Table of band gaps for crystals that contain sulfur

We ran OFR2 calculations in VASP 6.6.1 on 10 crystals that contain sulfur, and the table shows the resulting band gaps. The crystal structures used here had been relaxed beforehand with r2SCAN+D3(BJ). While the other values are calculated, the mean atomic mass is read off from the composition given by the formula.

```json
[
  {"crystal": "TaWS4", "structure": "R3m", "band gap (eV)": 0.00, "mean atomic mass (u)": 82.2},
  {"crystal": "NbS2", "structure": "P6_3/mmc", "band gap (eV)": 0.00, "mean atomic mass (u)": 52.3},
  {"crystal": "TaNbS4", "structure": "P-6m2", "band gap (eV)": 0.00, "mean atomic mass (u)": 67.0},
  {"crystal": "TaS2", "structure": "P6_3/mmc", "band gap (eV)": 0.00, "mean atomic mass (u)": 81.7},
  {"crystal": "Sb2AsS2", "structure": "C2/m", "band gap (eV)": 0.26, "mean atomic mass (u)": 76.5},
  {"crystal": "W4Se7S", "structure": "Cm", "band gap (eV)": 1.02, "mean atomic mass (u)": 110.0},
  {"crystal": "WSeS", "structure": "C2/m", "band gap (eV)": 1.05, "mean atomic mass (u)": 98.3},
  {"crystal": "WS2", "structure": "P6_3/mmc", "band gap (eV)": 1.07, "mean atomic mass (u)": 82.7},
  {"crystal": "WS2", "structure": "R3m", "band gap (eV)": 1.11, "mean atomic mass (u)": 82.7},
  {"crystal": "Bi4Te2SeS3", "structure": "Pm", "band gap (eV)": 1.12, "mean atomic mass (u)": 126.6}
]
```

A similar mean atomic mass does not guarantee a similar band gap, as TaWS4 and WS2 (R3m) show. Their mean atomic mass values are 82.2 u and 82.7 u, but their band gap values are 0.00 eV and 1.11 eV. On the whole, the band gap follows the mean atomic mass: where the mean atomic mass is higher, the band gap tends to be larger too. The tendency does not hold for W4Se7S and WS2 (R3m). Although the mean atomic mass of W4Se7S is higher (110.0 u against 82.7 u), its band gap is smaller than that of WS2 (R3m) (1.02 eV against 1.11 eV). Averaged over the 3 crystals that contain tantalum, the band gap is 0.00 eV, compared with 0.80 eV for the rest.